**Point defects in crystals that contain tin: calculated distance to the site's neighbours and change in volume per atom**

Calculations with r2SCAN in VASP supply the distance to the site's neighbours and change in volume per atom of the 10 point defects in crystals that contain tin gathered in the following table.

```
crystal    crystal structure                      defect  mean distance to neighbours (Å)  change in volume (%)
InSnO4                 I-4m2  Ga-doped, cell of 30 atoms                           1.9756                −1.647
KSnO3                   P4mm                    12.5% Pb                           2.1215                 1.217
ZrHf2SnO8               Pmmm  La-doped, cell of 24 atoms                           2.3095                 4.810
CoCu2SnS4              I-42m  Mn-doped, cell of 32 atoms                           2.3950                 1.524
Si5Sn                   Imm2                       4% Al                           2.4404                 0.868
SiGe2Sn                 Pmm2                    8.33% As                           2.5242                 0.955
SiGe5Sn2                P3m1                      25% Sb                           2.6612                 1.127
Si5Ge6Sn                P3m1  Bi-doped, cell of 48 atoms                           2.7025                 1.898
SiSn                   P-6m2                    12.5% Pb                           2.7111                 1.045
Au5Sn                    R32                      25% Rh                           2.8879                −2.077
```

Across these crystals, the distance to the site's neighbours does not follow the change in volume per atom in any evident way. With 2.8879 Å, Au5Sn with 25% Rh has the largest distance to the site's neighbours in the table, and Ga-doped InSnO4 has the smallest, at 1.9756 Å. Among the 3 crystals that contain oxygen, the mean distance to the site's neighbours is 2.1355 Å, compared with 2.6175 Å for the remaining ones.